This table contains 17 crystals that contain nickel and their longitudinal speed of sound, entropy at 298 K, shear modulus and density of states near the Fermi level, each calculated with PBEsol in VASP 6.6.1.

```
crystal	longitudinal speed of sound (km/s)	entropy at 298 K (J/(K·mol of atoms))	shear modulus (GPa)	DOS within 0.2 eV of the Fermi level (states/eV per atom)
InNiBi (half-Heusler)	3.52	44	28.97	0.419
InNiSn (half-Heusler)	4.25	38	43.37	0.371
Ni3O2 (R-3m)	4.47	25	20.12	0.869
NiSn (P6/mmm)	4.78	37	54.36	0.622
TaInNi2 (Heusler)	4.79	38	60.71	0.570
NiRh3 (P-6m2)	5.92	32	105.55	1.825
NbAlNi2 (Heusler)	6.02	34	56.90	0.628
ScNi2 (cubic Laves)	6.05	30	68.95	0.715
Ni3Ge (Cu3Au type)	6.08	29	98.51	0.589
Al2NiCu (P-6m2)	6.31	28	68.96	0.382
NiRu2Mo (P-6m2)	6.31	33	119.88	1.314
LiNi2P2 (I4/mmm)	6.33	25	46.59	0.500
MgNi3C (Pm-3m)	6.51	27	64.29	0.865
TiAlNiRu (P4mm)	6.65	26	96.94	0.380
Al3NiRhRu (P4mm)	6.83	25	112.34	0.281
Al2NiRu (P4/mmm)	6.89	25	108.77	0.346
BeNi (CsCl type)	7.12	18	99.81	0.474
```

- The longitudinal speed of sound ranges from 3.52 km/s for InNiBi to 7.12 km/s for BeNi.
- Crystals with a higher longitudinal speed of sound tend to have a lower entropy at 298 K.
- The tendency does not hold for NiRu2Mo and Ni3O2. The longitudinal speed of sound of NiRu2Mo is higher, 6.31 km/s against 4.47 km/s, but its entropy at 298 K, 33 J/(K·mol of atoms), is higher than that of Ni3O2, 25 J/(K·mol of atoms).
- Averaged over the 3 crystals that contain indium, the longitudinal speed of sound is 4.19 km/s, against 6.16 km/s for the rest.